Films that contain titanium: mean nearest-neighbour distance and surface energy

This table gives 10 films that contain titanium and their mean nearest-neighbour distance and surface energy. All values come from PET-MAD-S 1.6 calculations run in UPET.

```
crystal          crystal structure    film  mean nearest-neighbour distance (Å)  surface energy (J/m²)
Ti2N(110)                 I4_1/amd  10.2 Å                               2.0056                  3.064
TiTl2F6(11-20)               P-3m1   5.9 Å                               2.0418                  0.254
Ti2NbCN2(10-10)              P-3m1  10.6 Å                               2.0467                  2.901
ZrTi5N6(100)                  C2/m  19.2 Å                               2.0943                  1.607
HfTiN2(010)                   C2/m   4.6 Å                               2.1145                  3.166
HfTiC2(110)                 P4/mmm   6.7 Å                               2.1779                  1.877
TiTaRu2(110)                P4/mmm   8.7 Å                               2.6141                  2.459
Ti2WGe6(001)                  C222   6.7 Å                               2.6198                  1.446
Ti2NbAl3(10-10)              P-3m1   7.8 Å                               2.6500                  2.103
TiGa(101)                   P4/mmm   9.1 Å                               2.7651                  1.763
```

These crystals show no clear trend in the mean nearest-neighbour distance with the surface energy. The surface energy ranges from 0.254 J/m² for TiTl2F6(11-20) to 3.166 J/m² for HfTiN2(010). The 4 crystals that contain nitrogen have a mean surface energy of 2.684 J/m². The others have a mean of 1.650 J/m².